**Mean nearest-neighbour distance, formation energy and density across crystals that contain arsenic**

For 7 crystals that contain arsenic I calculated the mean nearest-neighbour distance, formation energy and density with PET-OMAD-S, using UPET, and collected the results in the table below.

```
crystal         structure  mean nearest-neighbour distance (Å)  formation energy (eV/atom)  density (g/cm³)
Al4As2S3            P-6m2                               2.4406                     -0.4993             3.34
Al5Ga2Sb2As5          R3m                               2.4864                     -0.3169             4.34
Ga4AsP3                Cm                               2.3615                     -0.3764             4.48
AsTe          zinc blende                               2.8343                      0.5543             4.80
In8Sb7As             Fmm2                               2.7665                     -0.0863             5.68
TaAs2              P6_222                               2.7893                     -0.1854            11.20
WAs              wurtzite                               2.5235                      0.3626            12.74
```

On the whole, mean nearest-neighbour distance and formation energy rise together here. Where the mean nearest-neighbour distance is larger, the formation energy is usually higher as well. TaAs2 and WAs go against the trend. The mean nearest-neighbour distance is larger for TaAs2 (2.7893 Å versus 2.5235 Å), but the formation energy of TaAs2 (-0.1854 eV/atom) is lower than that of WAs (0.3626 eV/atom).